## Calculated Poisson's ratio, elastic constant C33 and volume per atom of crystals that contain silicon

PET-OMat-S calculations in UPET give the Poisson's ratio, elastic constant C33 and volume per atom of the 12 crystals that contain silicon listed here.

```json
[
  {"crystal": "LaZnSi", "structure": "P6_3/mmc", "Poisson's ratio": 0.2049, "C33 (GPa)": 109, "volume per atom (Å³)": 22.6},
  {"crystal": "Si3Sn2C", "structure": "P3m1", "Poisson's ratio": 0.2668, "C33 (GPa)": 160, "volume per atom (Å³)": 21.3},
  {"crystal": "Ti2NiRuSi2", "structure": "R-3m", "Poisson's ratio": 0.3657, "C33 (GPa)": 214, "volume per atom (Å³)": 15.5},
  {"crystal": "ZrTaSiC", "structure": "R3m", "Poisson's ratio": 0.4027, "C33 (GPa)": 268, "volume per atom (Å³)": 15.1},
  {"crystal": "Mo6Si2Ge", "structure": "P-62m", "Poisson's ratio": 0.3698, "C33 (GPa)": 296, "volume per atom (Å³)": 15.0},
  {"crystal": "VSiGe", "structure": "I4mm", "Poisson's ratio": 0.2220, "C33 (GPa)": 264, "volume per atom (Å³)": 13.9},
  {"crystal": "Co2PdSi6", "structure": "P-3m1", "Poisson's ratio": 0.3522, "C33 (GPa)": 180, "volume per atom (Å³)": 13.9},
  {"crystal": "MnAl2Si", "structure": "P6_3/mmc", "Poisson's ratio": 0.3164, "C33 (GPa)": 228, "volume per atom (Å³)": 13.8},
  {"crystal": "Ni3PdSiGe", "structure": "P3m1", "Poisson's ratio": 0.3606, "C33 (GPa)": 200, "volume per atom (Å³)": 12.3},
  {"crystal": "Ti2Si3C5", "structure": "R3m", "Poisson's ratio": 0.2938, "C33 (GPa)": 349, "volume per atom (Å³)": 11.6},
  {"crystal": "Mg4SiGeO8", "structure": "P3m1", "Poisson's ratio": 0.2737, "C33 (GPa)": 317, "volume per atom (Å³)": 11.1},
  {"crystal": "Si4GeC5", "structure": "R3m", "Poisson's ratio": 0.1628, "C33 (GPa)": 502, "volume per atom (Å³)": 10.8}
]
```

ZrTaSiC has the highest Poisson's ratio, 0.4027, and Si4GeC5 the lowest, 0.1628. Across this table, Poisson's ratio and volume per atom are not clearly related.